### Computed distance to the site's neighbours, change in volume per atom and gap between filled and empty levels for a set of ruthenium-doped crystals

For 19 ruthenium-doped crystals, the distance to the site's neighbours, change in volume per atom and gap between filled and empty levels were calculated with r2SCAN, using the unnamed code. The results are gathered in the table below.

```
crystal	crystal structure	defect	mean distance to neighbours (Å)	change in volume (%)	gap between filled and empty levels (eV)
LiNbO3	R3c	Ru-doped, cell of 40 atoms	1.96	-0.95	1.443
SnO2	P4_2/mnm	Ru-doped, cell of 24 atoms	2.01	-1.40	0.928
FePS	P2_1/c	Ru-doped, cell of 36 atoms	2.31	1.37	0.643
Ta3N5	Cmcm	Ru-doped, cell of 48 atoms	2.06	-0.37	0.573
Cu2ZnSnS4	I-4	Ru-doped, cell of 32 atoms	2.26	-2.29	0.531
GaCuSe2	I-42d	Ru-doped, cell of 40 atoms	2.49	0.81	0.345
GeTe	R3m	Ru-doped, cell of 32 atoms	2.77	-3.08	0.293
PbSe	rock salt	Ru-doped, cell of 54 atoms	2.63	-1.69	0.225
CuSbS2	Pnma	Ru-doped, cell of 32 atoms	2.36	-0.96	0.142
Ge	diamond	Ru-doped, cell of 54 atoms	2.38	-0.35	0.135
CuInS2	I-42d	Ru-doped, cell of 40 atoms	2.39	0.80	0.126
SnS2	Fd-3m	Ru-doped, cell of 24 atoms	2.40	-1.46	0.085
GaN	zinc blende	Ru-doped, cell of 32 atoms	2.02	1.11	0.000
InAs	zinc blende	Ru-doped, cell of 32 atoms	2.38	-1.40	0.000
LiTaO3	R3c	Ru-doped, cell of 40 atoms	2.13	0.44	0.000
InSb	zinc blende	Ru-doped, cell of 32 atoms	2.56	-2.02	0.000
InN	wurtzite	Ru-doped, cell of 48 atoms	1.97	-0.39	0.000
AlGa2InAs4	R3m	Ru-doped, cell of 48 atoms	2.39	-0.19	0.000
ZnS	P6_3mc	Ru-doped, cell of 32 atoms	2.35	0.07	0.000
```

No clear connection between the gap between filled and empty levels and the distance to the site's neighbours can be seen among the crystals listed. The mean gap between filled and empty levels is 0.790 eV for the 3 crystals that contain oxygen, and 0.194 eV for those that do not.